**Elastic constant C44, density and transverse speed of sound of crystals of space group P4/mmm**

None of the values below were measured. The elastic constant C44, density and transverse speed of sound of these 8 crystals of space group P4/mmm were calculated with PBEsol in VASP.

```
crystal   C44 (GPa)  density (g/cm³)  transverse speed of sound (km/s)
ScBN2           114             3.81                             5.907
CsSnI2Br          5             4.42                             1.401
NbCo2Ru         183            10.38                             3.618
Mn2NiPt         118            11.55                             2.507
MgTiPt2         101            12.62                             2.538
NiAu2Sn          23            14.46                             1.303
TaWC2           170            15.22                             3.772
NiPt2Sn          82            15.75                             2.277
```

Looking at transverse speed of sound alone, ScBN2 leads with 5.907 km/s, and NiAu2Sn trails with 1.303 km/s. Where the elastic constant C44 is higher, the transverse speed of sound is mostly higher too.

Not every pair fits. With an elastic constant C44 of 183 GPa, NbCo2Ru is ahead of ScBN2 at 114 GPa, but its transverse speed of sound of 3.618 km/s is lower than the 5.907 km/s of ScBN2. For transverse speed of sound, the 3 crystals that contain tin average 1.660 km/s, against 3.668 km/s for the others.